**Table of effective hole mass, effective electron mass and band gap for crystals with the zinc-blende structure**

Calculations with WC in FLEUR MaX-R8.1 provided the effective hole mass, effective electron mass and band gap of the 8 crystals with the zinc-blende structure listed here. The structures used here had been relaxed with PBEsol in a previous step.

```json
[
  {"crystal": "BeS", "hole mass (mₑ)": 0.45, "electron mass (mₑ)": 0.358, "band gap (eV)": 2.92},
  {"crystal": "BN", "hole mass (mₑ)": 0.53, "electron mass (mₑ)": 0.382, "band gap (eV)": 4.35},
  {"crystal": "CdSe", "hole mass (mₑ)": 0.12, "electron mass (mₑ)": 0.045, "band gap (eV)": 0.44},
  {"crystal": "SiGe", "hole mass (mₑ)": 0.15, "electron mass (mₑ)": 0.262, "band gap (eV)": 0.48},
  {"crystal": "CdS", "hole mass (mₑ)": 0.27, "electron mass (mₑ)": 0.110, "band gap (eV)": 0.98},
  {"crystal": "BeTe", "hole mass (mₑ)": 0.28, "electron mass (mₑ)": 0.343, "band gap (eV)": 1.83},
  {"crystal": "GaN", "hole mass (mₑ)": 0.35, "electron mass (mₑ)": 0.155, "band gap (eV)": 1.69},
  {"crystal": "BeSe", "hole mass (mₑ)": 0.35, "electron mass (mₑ)": 0.340, "band gap (eV)": 2.47}
]
```

In this set, CdSe has the smallest effective electron mass, 0.045 mₑ, and BN the largest, 0.382 mₑ. In general, the band gap is larger where the effective electron mass is larger. SiGe and CdS run against this tendency. The effective electron mass is 0.262 mₑ for SiGe and 0.110 mₑ for CdS, but the band gap of SiGe, 0.48 eV, is smaller than that of CdS, 0.98 eV. The effective electron mass neither rises nor falls consistently down the group in the series BeS 0.358 mₑ, BeSe 0.340 mₑ, BeTe 0.343 mₑ.